## Calculated surface energy, ionisation energy, minimum direct gap and electron affinity of films with (110) faces that contain nitrogen

For 13 films with (110) faces that contain nitrogen, the table gives the surface energy, ionisation energy, minimum direct gap and electron affinity. The calculations used r2SCAN as implemented in GPAW.

| crystal | crystal structure | film | surface energy (J/m²) | ionisation energy (eV) | minimum direct gap (eV) | electron affinity (eV) |
|---|---|---|---|---|---|---|
| NaNO2(110) | Imm2 | 9.1 Å | 0.2 | 5.99 | 2.93 | 3.109 |
| H4BrN(110) | P-43m | 5.6 Å | 0.2 | 5.95 | 4.45 | 1.491 |
| ScInN2(110) | P4/mmm | 9.1 Å | 1.1 | 3.87 | 0.92 | 3.541 |
| Ge2N2O(110) | Cmc2_1 | 4.9 Å | 1.5 | 6.84 | 2.65 | 4.409 |
| InN(110) | zinc blende | 7.1 Å | 1.5 | 5.39 | 0.80 | 4.618 |
| CuPN2(110) | I-42d | 9.3 Å | 1.6 | 5.61 | 1.89 | 3.896 |
| CuSi2N3(110) | Cmc2_1 | 14.2 Å | 1.7 | 4.55 | 2.36 | 2.190 |
| Si2N2O(110) | Cmc2_1 | 14.2 Å | 2.0 | 6.92 | 4.55 | 2.548 |
| Al2InN3(110) | Cmc2_1 | 9.8 Å | 2.1 | 5.53 | 2.04 | 3.512 |
| YN(110) | rock salt | 10.3 Å | 2.3 | 2.94 | 1.01 | 1.996 |
| NbN(110) | I4_1md | 7.1 Å | 3.0 | 2.76 | 0.26 | 2.548 |
| BN(110) | zinc blende | 6.4 Å | 3.0 | 6.80 | 3.21 | 3.954 |
| AlN(110) | rock salt | 15.7 Å | 3.5 | 4.73 | 1.70 | 3.055 |

Where the minimum direct gap is larger, the ionisation energy is usually higher too. The tendency does not hold for H4BrN(110) and Ge2N2O(110). Although the minimum direct gap of H4BrN(110) is larger (4.45 eV against 2.65 eV), its ionisation energy is lower (5.95 eV against 6.84 eV).